For 15 films that contain zirconium I calculated the ionisation energy, electron affinity and minimum direct gap with HSE06@PBE, running the calculations in GPAW 26.7.0. The results are in the table that follows. The crystal structures used here had already been relaxed with PBE.

| crystal | crystal structure | film | ionisation energy (eV) | electron affinity (eV) | minimum direct gap (eV) |
|---|---|---|---|---|---|
| ZrGeO4(010) | Cmmm | 10.1 Å | 8.2 | 5.8 | 2.6 |
| ZrSiC2(10-10) | P6_3mc | 8.8 Å | 4.6 | 3.4 | 1.3 |
| Zr3S2O4(100) | – | 7 Å, S at the surface | 7.2 | 4.6 | 2.6 |
| Sr2ZrHfO6(001) | P2_1/c | 5.9 Å | 6.2 | 1.5 | 4.7 |
| ZrO2(010) | P2_1/c | 13.1 Å | 4.8 | 1.3 | 3.5 |
| ZrHfSeO3(010) | – | 10 Å, Se at the surface | 7.0 | 3.9 | 3.4 |
| Zr2SiSnO8(100) | I-4m2 | 10.2 Å | 8.1 | 3.8 | 4.5 |
| ZrHfSO3(010) | – | 10 Å, S at the surface | 7.7 | 4.0 | 3.8 |
| ZrSO(001) | P2_13 | 8.6 Å | 5.7 | 2.4 | 3.5 |
| Li2ZrO3(010) | C2/c | 9.1 Å | 6.7 | 1.8 | 5.1 |
| Zr2SnO6(010) | – | 8 Å, Sn at the surface | 7.2 | 3.9 | 3.3 |
| MgZrO3(11-20) | R3c | 5.3 Å | 7.5 | 1.8 | 5.8 |
| ZrSiO4(110) | F-43m | 11.7 Å | 6.8 | 3.9 | 2.9 |
| Zr2WO6(010) | – | 8 Å, W at the surface | 6.1 | 3.4 | 2.7 |
| Na4ZrCO6(100) | C2 | 4.7 Å | 5.4 | 1.5 | 4.2 |

Crystals with a higher ionisation energy mostly have a larger electron affinity as well. Compare Sr2ZrHfO6(001) with ZrSiC2(10-10). Although Sr2ZrHfO6(001) has the higher ionisation energy, 6.2 eV against 4.6 eV, its electron affinity of 1.5 eV is smaller than that of ZrSiC2(10-10), 3.4 eV. Of all the crystals here, ZrGeO4(010) has the largest electron affinity (5.8 eV), while ZrO2(010) has the smallest (1.3 eV). In ionisation energy, Sr2ZrHfO6(001) and Zr2WO6(010) are nearly twins (6.2 eV and 6.1 eV). In electron affinity they are not, with 1.5 eV for Sr2ZrHfO6(001) and 3.4 eV for Zr2WO6(010).